Calculated values of work function and maximum atomic spin moment for 16 films with (110) faces follow. Method: PBEsol. Program: GPAW 26.7.0.

\begin{tabular}{lrrrr}
\hline
crystal & crystal structure & film & work function (eV) & max. spin moment of an atom (μB) \\
\hline
Fe3Si(110) & Fm-3m & 3.9 Å & 4.844 & 2.59 \\
CoCu3(110) & P4/mmm & 7.0 Å & 4.646 & 1.78 \\
TiNi2W(110) & P4/mmm & 7.5 Å & 4.196 & 0.00 \\
Co(110) & – & 9 Å, Co at the surface & 4.575 & 1.85 \\
CoWSi(110) & – & 8 Å, W at the surface & 5.154 & 0.27 \\
Al3Fe2Ni5(110) & – & 10 Å, Fe at the surface & 4.825 & 2.94 \\
MnFeNiPd(110) & Pmm2 & 4.3 Å & 4.682 & 3.67 \\
Fe2CoNi(110) & Pmmm & 4.0 Å & 4.942 & 2.75 \\
Fe3NiB2(110) & Fmm2 & 5.4 Å & 4.502 & 2.63 \\
Fe2CoRh(110) & Heusler & 6.1 Å & 4.927 & 3.00 \\
MnAlAu2(110) & Heusler & 8.9 Å & 4.727 & 3.88 \\
Co3Ni(110) & P4/mmm & 6.9 Å & 4.833 & 1.87 \\
FeNi5(110) & Pmmm & 4.0 Å & 5.148 & 2.83 \\
Ga3Co2Ir(110) & P4/mmm & 6.2 Å & 4.979 & 0.36 \\
VAlFeCo(110) & F-43m & 6.0 Å & 4.798 & 0.73 \\
Fe(110) & bcc & 11.9 Å & 4.961 & 2.44 \\
\hline
\end{tabular}

Across these crystals, maximum atomic spin moment and work function vary without a clear connection. The largest work function belongs to CoWSi(110) (5.154 eV), the smallest work function to TiNi2W(110) (4.196 eV).